**Summary of ionisation energy, minimum direct gap and electron affinity for films that contain nitrogen**

Calculations with HSE06@PBE in GPAW gave the ionisation energy, minimum direct gap and electron affinity listed here for 19 films that contain nitrogen. Before these calculations, the crystal structures were relaxed with PBEsol.

```
crystal	crystal structure	film	ionisation energy (eV)	minimum direct gap (eV)	electron affinity (eV)
BN(110)	zinc blende	6.4 Å	7.5	4.05	3.8
Al5Ga2N7(110)	–	11 Å, Ga at the surface	6.9	3.88	3.1
Ta3N5(010)	Cmcm	10.2 Å	6.9	2.59	4.3
Al2B3N5(100)	C2	12.5 Å	6.5	5.03	1.6
Ga3InN4(010)	Cm	8.2 Å	6.4	2.26	4.1
BaCSNCl(010)	P2_1/m	9.1 Å	6.4	5.27	1.2
MgSiN2(110)	I-42d	8.1 Å	6.2	3.99	2.4
InAlN2(100)	Pna2_1	14.3 Å	6.2	2.31	4.0
Al3Ga2P4N(010)	Cm	7.4 Å	6.1	2.34	3.8
Si4AsN3O2(110)	–	9 Å, As at the surface	5.9	2.19	4.4
MgGeN2(100)	Pna2_1	8.2 Å	5.8	2.64	3.1
Ga5In3Bi2N10(11-20)	–	8 Å, Bi at the surface	5.4	2.44	3.0
Si4SbN3O2(110)	–	9 Å, Sb at the surface	5.3	2.43	4.1
YAl2N3(110)	Cmc2_1	5.0 Å	4.2	2.68	1.5
SrSiN2(010)	P2_1/c	3.6 Å	4.0	2.57	1.5
NaSnN(11-20)	P6_3mc	6.6 Å	3.9	1.38	2.5
Ca3BN3(110)	P4/mmm	5.0 Å	3.6	1.86	1.8
YN(110)	rock salt	6.9 Å	3.5	1.89	1.6
Ca2HN(10-10)	P-3m1	15.0 Å	2.7	1.49	1.3
```

Where the minimum direct gap was larger, the ionisation energy was usually higher too. One exception was YAl2N3(110): its minimum direct gap was larger than that of Ga3InN4(010) (2.68 eV against 2.26 eV), yet its ionisation energy was lower (4.2 eV against 6.4 eV). Another pair that did not follow the tendency was SrSiN2(010) and Si4AsN3O2(110). SrSiN2(010) had the larger minimum direct gap (2.57 eV versus 2.19 eV), but its ionisation energy was lower, at 4.0 eV against 5.9 eV. Across the table, the 3 crystals that contain boron had a mean minimum direct gap of 3.65 eV, and the others one of 2.65 eV. Although Ta3N5(010) and SrSiN2(010) were nearly equal in minimum direct gap (2.59 eV, 2.57 eV), the ionisation energy was 6.9 eV for Ta3N5(010) and 4.0 eV for SrSiN2(010). The minimum direct gap ranged from 1.38 eV for NaSnN(11-20) to 5.27 eV for BaCSNCl(010).